Tabulated outward shift of the neighbours and maximum shift of a host atom of point defects in crystals that contain arsenic

This memo reports the outward shift of the neighbours and maximum shift of a host atom of 16 point defects in crystals that contain arsenic. All values were calculated with PBE using the unnamed plane-wave code.

```
crystal       crystal structure                                                               defect  mean outward shift of neighbours (Å)  max. shift of a host atom (Å)
AlIn5As6                     Cm                    In-on-As antisite (site 5 of 6), cell of 24 atoms                                 0.129                           0.26
Ga2In2AsPN2                  Pm                           In vacancy (site 4 of 4), cell of 23 atoms                                 0.426                           0.44
Nb2AsP                     Imm2  As vacancy, +2% biaxial strain in the (001) plane, cell of 35 atoms                                 0.005                           0.07
GaB6As                       C2                    As-on-Ga antisite (site 1 of 2), cell of 32 atoms                                 0.018                           0.48
TaAsBr                        –                                  As vacancy, sheet, cell of 35 atoms                                -0.091                           0.38
Cd2Sn2AsP3                   C2                                  As-on-Cd antisite, cell of 32 atoms                                -0.044                           0.11
Al3As2P                    P3m1                                          P vacancy, cell of 53 atoms                                -0.128                           0.46
Sn6As3I2Cl                 C2/m                     I-on-As antisite (site 2 of 2), cell of 36 atoms                                 0.392                           0.51
BaCuRuAs2                 I-4m2                                  Ru-on-Cu antisite, cell of 25 atoms                                -0.022                           0.05
Ga4In3As2P5                  Cm                    As-on-Ga antisite (site 2 of 4), cell of 28 atoms                                 0.117                           0.16
In5As3P2                   Imm2                          In vacancy (next to 4 As), cell of 29 atoms                                -0.360                           0.40
Al2BiAs                    P3m1                 Al vacancy (next to 1 As and 3 Bi), cell of 35 atoms                                -0.357                           0.41
GaAs                zinc blende                                  As-on-Ga antisite, cell of 54 atoms                                 0.105                           0.11
In3Sb2As                 C222_1                                  Sb-on-As antisite, cell of 24 atoms                                 0.126                           0.13
Al4Ga4Sb5As3                 Cm                    As-on-Al antisite (site 1 of 4), cell of 32 atoms                                 0.101                           0.12
In3SbAs2                     Pm                    Sb-on-In antisite (site 1 of 6), cell of 24 atoms                                 0.091                           0.16
```

The maximum shift of a host atom and the outward shift of the neighbours of these crystals do not appear to be related in any clear way. Of the crystals in the table, the In vacancy in Ga2In2AsPN2 has the largest outward shift of the neighbours, at 0.426 Å, and the In vacancy in In5As3P2 has the smallest, at -0.360 Å.